# Summary of gap between filled and empty levels and outward shift of the neighbours for sulfur vacancies in crystals that contain sulfur

The gap between filled and empty levels and outward shift of the neighbours of 15 sulfur vacancies in crystals that contain sulfur were calculated with VASP at the rev-vdW-DF2 level and are collected in the table.

| crystal | crystal structure | defect | gap between filled and empty levels (eV) | mean outward shift of neighbours (Å) |
|---|---|---|---|---|
| ZnIn2S4 | R3m | S vacancy (next to 3 In and 1 Zn), cell of 27 atoms | 0.68 | -0.04 |
| HfPtSe2S2 | Pm | S vacancy (next to 1 Hf and 2 Pt), cell of 23 atoms | 0.00 | 0.03 |
| MnC2S2N2 | P-1 | S vacancy, cell of 27 atoms | 0.88 | -0.24 |
| PdPtSe2S2 | P-1 | S vacancy (next to 2 Pt and 1 S), cell of 23 atoms | 0.16 | 0.03 |
| Mo4Se5S3 | P3m1 | S vacancy (site 1 of 3), cell of 35 atoms | 0.07 | 0.02 |
| W3MoS8 | Pmm2 | S vacancy (site 4 of 4), cell of 23 atoms | 0.24 | -0.03 |
| Mo4SeS7 | P3m1 | S vacancy (site 5 of 7), cell of 35 atoms | 0.27 | -0.01 |
| SiS2 | Ibam | S vacancy, cell of 35 atoms | 2.51 | -0.04 |
| MoSnS4 | P-6m2 | S vacancy (next to 3 Mo), cell of 23 atoms | 0.00 | 0.03 |
| GeSnSeS | Pm | S vacancy (next to 3 Sn), cell of 31 atoms | 0.29 | -0.30 |
| Ge2TeS | R3m | S vacancy, cell of 27 atoms | 0.06 | 0.00 |
| WMoTeS3 | P3m1 | S vacancy (site 1 of 3), cell of 23 atoms | 0.12 | -0.08 |
| WMo3Se4S4 | Pm | S vacancy (site 4 of 4), cell of 23 atoms | 0.00 | -0.02 |
| Mo2SeS3 | P-6m2 | S vacancy (site 1 of 3), cell of 35 atoms | 0.19 | 0.00 |
| Mo4Se3S5 | P3m1 | S vacancy (site 1 of 5), cell of 35 atoms | 0.02 | 0.00 |

On the whole, the outward shift of the neighbours is smaller where the gap between filled and empty levels is larger. One exception is the S vacancy in PdPtSe2S2, whose gap between filled and empty levels of 0.16 eV is larger than the 0.00 eV of the S vacancy in WMo3Se4S4, whilst its outward shift of the neighbours, 0.03 Å, is larger than -0.02 Å. The S vacancy in Mo4SeS7 and the S vacancy in WMoTeS3 go against the tendency too. Although the gap between filled and empty levels of the S vacancy in Mo4SeS7 (0.27 eV) is larger than that of the S vacancy in WMoTeS3 (0.12 eV), the outward shift of the neighbours of the S vacancy in Mo4SeS7 (-0.01 Å) is larger than that of the S vacancy in WMoTeS3 (-0.08 Å).